This section collects the volume per atom and density of 8 crystals that contain cobalt. Every value was obtained from LDA calculations carried out in the unnamed plane-wave code.

| crystal | structure | volume per atom (Å³) | density (g/cm³) |
|---|---|---|---|
| KCoO2 | P4/nmm | 13.14 | 4.1 |
| CoPdSi | P-62m | 11.90 | 9.0 |
| CoNi3Si8 | P4/mmm | 12.53 | 5.1 |
| Sc4Co7Ge6 | Im-3m | 13.22 | 7.6 |
| ZnFeCo2 | Heusler | 10.63 | 9.3 |
| Fe2Co3Ni3 | P-4m2 | 10.20 | 9.5 |
| Fe3Co4 | R-3m | 9.58 | 10.0 |
| V3Fe3Co2 | P-4m2 | 10.93 | 8.3 |

Of the crystals listed, Fe3Co4 has the highest density (10.0 g/cm³), while the lowest density belongs to KCoO2 (4.1 g/cm³). In these crystals, a larger volume per atom generally goes along with a lower density. A counterexample is provided by CoPdSi, whose volume per atom of 11.90 Å³ is larger than the 10.93 Å³ of V3Fe3Co2, while its density of 9.0 g/cm³ is higher than that of V3Fe3Co2, which is 8.3 g/cm³. Density is the mean atomic mass divided by the volume per atom. For CoPdSi the volume per atom is larger than for V3Fe3Co2, but the mean atomic mass is larger still in proportion, 64 u against 55 u. This is why CoPdSi is the denser crystal. Although the volume per atom of KCoO2 (13.14 Å³) is close to that of Sc4Co7Ge6 (13.22 Å³), the density is 4.1 g/cm³ for the one and 7.6 g/cm³ for the other. The 4 crystals that contain iron have a mean density of 9.3 g/cm³, while the mean for the remaining crystals is 6.4 g/cm³.